### A table of mean nearest-neighbour distance and electron affinity for films with (11-20) faces

We calculated the mean nearest-neighbour distance and electron affinity of 14 films with (11-20) faces with PBE in VASP 6.6.1 and list the results below.

| crystal | crystal structure | film | mean nearest-neighbour distance (Å) | electron affinity (eV) |
|---|---|---|---|---|
| MgCd2Te3(11-20) | P3m1 | 9.3 Å | 2.80 | 3.807 |
| Cs2O(11-20) | – | 8 Å, Cs at the surface | 2.68 | 1.435 |
| CaGa2Sb2(11-20) | R-3m | 4.4 Å | 2.68 | 3.439 |
| GaAlSb2(11-20) | P3m1 | 6.6 Å | 2.68 | 4.495 |
| AlGaAg2O4(11-20) | P-3m1 | 7.4 Å | 1.94 | 4.321 |
| Tl2CO(11-20) | P3m1 | 3.8 Å | 2.21 | 5.087 |
| MgCdS2(11-20) | P3m1 | 8.2 Å | 2.44 | 3.847 |
| AlInSbAs(11-20) | R3m | 3.9 Å | 2.55 | 3.865 |
| MgZn2CdO4(11-20) | P3m1 | 5.0 Å | 1.96 | 4.269 |
| TeO3(11-20) | R-3c | 7.6 Å | 1.90 | 8.157 |
| Mg3Bi2(11-20) | P-3m1 | 4.7 Å | 2.92 | 3.500 |
| InSb(11-20) | wurtzite | 4.7 Å | 2.82 | 3.592 |
| CsRbO(11-20) | – | 8 Å, Rb at the surface | 2.62 | 1.449 |
| Al2Ga3P5(11-20) | R3m | 5.8 Å | 2.36 | 4.997 |

TeO3(11-20) has the largest electron affinity in the table, at 8.157 eV, and Cs2O(11-20) the smallest, at 1.435 eV. Ordered by mean nearest-neighbour distance, the crystals fall roughly into the reverse order of electron affinity. MgCd2Te3(11-20) is an exception: its mean nearest-neighbour distance is larger than that of CsRbO(11-20) (2.80 Å against 2.62 Å), yet its electron affinity is larger (3.807 eV against 1.449 eV). Another counterexample concerns GaAlSb2(11-20) and MgCdS2(11-20). Although GaAlSb2(11-20) has the larger mean nearest-neighbour distance of the two (2.68 Å versus 2.44 Å), its electron affinity is larger (4.495 eV versus 3.847 eV).